## Table of band gaps for crystals of space group P4mm

Below are the band gaps of 13 crystals of space group P4mm. They were calculated with G0W0@PBE. The program was VASP 6.6.1. The structures used here were not relaxed with the same method. Their relaxation had been done with PBE. The mean atomic mass is not a result of the calculations. It follows from the formula of each crystal.

```
crystal      band gap (eV)  mean atomic mass (u)
CaZrO3               4.939                  35.9
MgTiO3               4.668                  24.0
CaTiO3               4.250                  27.2
NaZr2BiO6            3.805                  51.0
Ba2TiSnO6            3.787                  53.7
SrHf2PbO6            3.786                  74.8
KNaLi2Se2            3.648                  39.0
BaTiO3               3.310                  46.6
K2TaNbO6             2.679                  44.8
ZrHfPb2O6            2.678                  78.0
BaSrZn2N2F2          2.031                  52.7
NaBiO2               1.959                  66.0
LiBiSe2              0.566                  93.5
```

Where the band gap is larger, the mean atomic mass is usually lower. Ba2TiSnO6 and K2TaNbO6 form an exception. Ba2TiSnO6 has the larger band gap of the two, with 3.787 eV against 2.679 eV. Its mean atomic mass, however, is higher, with 53.7 u against 44.8 u.